## Crystals of space group P-4m2: band gaps

Calculations with LDA (VWN) in FLEUR provide the band gaps of the 8 crystals of space group P-4m2 gathered in the table below. Before these calculations were made, the structures had been relaxed with a different method, PBEsol. Of the quantities in the table, only the mean atomic mass is not a calculated result, being given by the formula of each crystal.

| crystal | mean atomic mass (u) | band gap (eV) |
|---|---|---|
| Mg2SeS | 39.9 | 2.611 |
| AlBAs2 | 46.9 | 0.601 |
| YTaO4 | 55.6 | 2.288 |
| Zr2SiGeS2 | 57.9 | 0.000 |
| MnFeCo2Ni4 | 57.9 | 0.000 |
| SiGe2Sn | 73.0 | 0.000 |
| FeCo2Ni4Pt | 75.4 | 0.000 |
| CdPbTe2 | 143.7 | 0.417 |

A tendency can be seen between the two properties, in that a larger band gap usually comes with a lower mean atomic mass. A departure from this tendency is seen for CdPbTe2 and Zr2SiGeS2. Of the two, CdPbTe2 has the larger band gap, 0.417 eV compared with 0.000 eV, whereas its mean atomic mass, 143.7 u, is higher than the 57.9 u of Zr2SiGeS2.